# Calculated values of surface energy, density of states near the Fermi level and work function for films with (0001) faces

The following table collects the calculated surface energy, density of states near the Fermi level and work function of 17 films with (0001) faces. The calculations were carried out in GPAW at the PBEsol level.

| crystal | crystal structure | film | surface energy (J/m²) | DOS within 0.2 eV of the Fermi level (states/eV per atom) | work function (eV) |
|---|---|---|---|---|---|
| Co3Mo(0001) | P6_3/mmc | 8.1 Å | 3.0 | 1.090 | 5.19 |
| Zr3CN(0001) | R-3 | 5.3 Å | 3.0 | 0.776 | 4.52 |
| Ir3W(0001) | P6_3/mmc | 6.6 Å | 2.9 | 0.644 | 5.49 |
| MnFe2(0001) | P-3m1 | 4.8 Å | 2.9 | 1.025 | 4.34 |
| FeCo2(0001) | P-3m1 | 12.1 Å | 2.6 | 1.310 | 5.22 |
| NbSi2(0001) | P6_422 | 4.4 Å | 2.4 | 0.554 | 4.40 |
| AlMoSi(0001) | P3_212 | 8.8 Å | 2.3 | 0.663 | 4.14 |
| Ti(0001) | hcp | 18.3 Å | 2.2 | 1.365 | 4.52 |
| Ti3In(0001) | P6_3/mmc | 7.1 Å | 2.0 | 2.192 | 4.26 |
| VGe2(0001) | P6_222 | 8.8 Å | 1.8 | 0.801 | 4.32 |
| Ni3S2(0001) | R32 | 7.0 Å | 1.5 | 1.083 | 5.35 |
| Sc3Al(0001) | P6_3/mmc | 5.0 Å | 1.4 | 1.737 | 3.80 |
| Pt2Si3(0001) | P6_3/mmc | 18.0 Å | 1.3 | 0.306 | 4.32 |
| Y(0001) | hcp | 13.9 Å | 1.1 | 2.332 | 3.33 |
| In3Ag2(0001) | P-3m1 | 11.7 Å | 0.6 | 0.404 | 4.11 |
| Mg3Sn(0001) | P6_3/mmc | 12.9 Å | 0.6 | 0.411 | 3.65 |
| Zn(0001) | hcp | 16.2 Å | 0.5 | 0.203 | 4.27 |

The work function and the surface energy tend to rise together across the table. Of Ni3S2(0001) and MnFe2(0001), it is Ni3S2(0001) that has the larger work function (5.35 eV, against 4.34 eV for MnFe2(0001)). Its surface energy, however, is lower: 1.5 J/m² against 2.9 J/m². Although the work function of Ti3In(0001) (4.26 eV) is close to that of Zn(0001) (4.27 eV), their surface energy differs markedly: 2.0 J/m² against 0.5 J/m².